## Crystals that contain calcium: formation energy, Young's modulus and mean nearest-neighbour distance

This table covers 15 crystals that contain calcium. It shows formation energy, Young's modulus and mean nearest-neighbour distance. These were computed with SevenNet-0, using SevenNet 0.13.0.

```
crystal      structure  formation energy (eV/atom)  Young's modulus (GPa)  mean nearest-neighbour distance (Å)
CaLaAlO4          I4mm                       -3.22                 194.67                                 2.06
CaLaTiAlO6       F-43m                       -3.23                 253.60                                 2.06
CaRuO3            Cmcm                       -1.82                 144.95                                 2.09
CaZr2PbO6         Amm2                       -2.84                 118.09                                 2.13
Ba3CaTi4O12      Im-3m                       -3.12                 233.68                                 2.16
BaCaSn2O6       P4/mmm                       -2.17                 185.51                                 2.22
Ca2AuBrO2         R-3m                       -2.08                  56.20                                 2.32
Ca2PbH6          P-3m1                       -0.27                  60.28                                 2.33
CaMnIrP2         I-4m2                       -0.84                 129.24                                 2.49
Ca2SbF          P4/mmm                       -2.05                  51.47                                 2.65
Ca3In2P4          Pnnm                       -0.83                  62.59                                 2.69
CaCuSi           P-62m                       -0.29                  77.59                                 2.71
CaIn2AsP        P6_3mc                       -0.60                  61.94                                 2.75
CaCuAuSn2          P-1                       -0.42                  26.99                                 2.76
Sr3CaIn2Pd4         P1                       -0.68                  36.10                                 2.92
```

There is a tendency here. A larger mean nearest-neighbour distance mostly means a lower Young's modulus. CaCuSi and Ca2AuBrO2 are one exception. The mean nearest-neighbour distance of CaCuSi is larger (2.71 Å against 2.32 Å). But its Young's modulus is higher (77.59 GPa against 56.20 GPa). Consider the 7 crystals that contain oxygen. On average their Young's modulus is 169.53 GPa. The remaining crystals average 63.27 GPa. CaLaTiAlO6 and CaRuO3 have nearly the same mean nearest-neighbour distance: 2.06 Å and 2.09 Å. Their Young's modulus differs clearly: 253.60 GPa against 144.95 GPa.